Values of bulk modulus, Young's modulus and lattice parameter a in crystals of space group C222

This table covers 13 crystals of space group C222. Their bulk modulus, Young's modulus and lattice parameter a were obtained from calculations with Stillinger-Weber in LAMMPS 22 Jul 2025.

```json
[
  {"crystal": "Cd6TeSeS4", "bulk modulus (GPa)": 56.2, "Young's modulus (GPa)": 85.6, "a (Å)": 5.96},
  {"crystal": "Zn5Te2SeS2", "bulk modulus (GPa)": 81.7, "Young's modulus (GPa)": 82.2, "a (Å)": 5.76},
  {"crystal": "Zn3Te2S", "bulk modulus (GPa)": 81.8, "Young's modulus (GPa)": 81.2, "a (Å)": 5.88},
  {"crystal": "CdHg2S3", "bulk modulus (GPa)": 65.9, "Young's modulus (GPa)": 76.9, "a (Å)": 5.85},
  {"crystal": "Zn5TeSeS3", "bulk modulus (GPa)": 80.5, "Young's modulus (GPa)": 76.1, "a (Å)": 5.63},
  {"crystal": "Zn6Te4SeS", "bulk modulus (GPa)": 71.4, "Young's modulus (GPa)": 74.6, "a (Å)": 5.90},
  {"crystal": "Zn3Te2Se", "bulk modulus (GPa)": 68.0, "Young's modulus (GPa)": 73.3, "a (Å)": 5.95},
  {"crystal": "ZnCdHgSe3", "bulk modulus (GPa)": 56.7, "Young's modulus (GPa)": 65.7, "a (Å)": 5.93},
  {"crystal": "CdHg2Se3", "bulk modulus (GPa)": 52.2, "Young's modulus (GPa)": 59.1, "a (Å)": 6.07},
  {"crystal": "ZnCd3HgTe4Se", "bulk modulus (GPa)": 46.5, "Young's modulus (GPa)": 53.6, "a (Å)": 6.31},
  {"crystal": "Hg5TeSe2S2", "bulk modulus (GPa)": 55.3, "Young's modulus (GPa)": 51.9, "a (Å)": 6.06},
  {"crystal": "Hg6Te4SeS", "bulk modulus (GPa)": 47.1, "Young's modulus (GPa)": 43.0, "a (Å)": 6.28},
  {"crystal": "CdHg2Te3", "bulk modulus (GPa)": 42.4, "Young's modulus (GPa)": 43.0, "a (Å)": 6.46}
]
```

Along the series CdHg2S3 76.9 GPa, CdHg2Se3 59.1 GPa, CdHg2Te3 43.0 GPa, in which a single element descends one group, each step gives a lower value of the Young's modulus. In most pairs of crystals, the one whose Young's modulus is higher also has the higher bulk modulus. One departure from the trend concerns Cd6TeSeS4 and Zn5TeSeS3. The Young's modulus is 85.6 GPa for Cd6TeSeS4 and 76.1 GPa for Zn5TeSeS3, while the bulk modulus is 56.2 GPa and 80.5 GPa respectively, so the bulk modulus of Cd6TeSeS4 is lower. A mean Young's modulus of 56.2 GPa applies to the 7 crystals that contain mercury, while the rest average 78.8 GPa.